We calculate the band gaps of 8 crystals of space group P4mm that contain tin with LAK, using VASP, and collect the values in the table below. The crystal structures come from a prior relaxation with r2SCAN. We take the mean atomic mass from the formula, not from the calculations.

| crystal | band gap (eV) | mean atomic mass (u) |
|---|---|---|
| In5CuAgSn | 0.00 | 108.0 |
| Ni3Ag3Sn2 | 0.00 | 92.1 |
| BaZrTiSnO6 | 1.58 | 49.1 |
| BaSn2AsP | 0.00 | 96.1 |
| ZnSn2Pb3Se6 | 0.39 | 116.5 |
| ZnSn2Pb3Te6 | 0.00 | 140.8 |
| ZnSn2Pb3S6 | 0.69 | 93.1 |
| ZrTiSn2O6 | 1.97 | 47.3 |

Replacing one element by the next heavier one in its group lowers the band gap at each step: ZnSn2Pb3S6 0.69 eV, ZnSn2Pb3Se6 0.39 eV, ZnSn2Pb3Te6 0.00 eV. Ranking the crystals by mean atomic mass and by band gap gives broadly opposite orders, with a higher mean atomic mass usually meaning a smaller band gap. The tendency does not hold between ZnSn2Pb3Se6 and Ni3Ag3Sn2: the mean atomic mass is 116.5 u for ZnSn2Pb3Se6 and 92.1 u for Ni3Ag3Sn2, but the band gap is 0.39 eV for ZnSn2Pb3Se6 and 0.00 eV for Ni3Ag3Sn2, so ZnSn2Pb3Se6 has the larger band gap.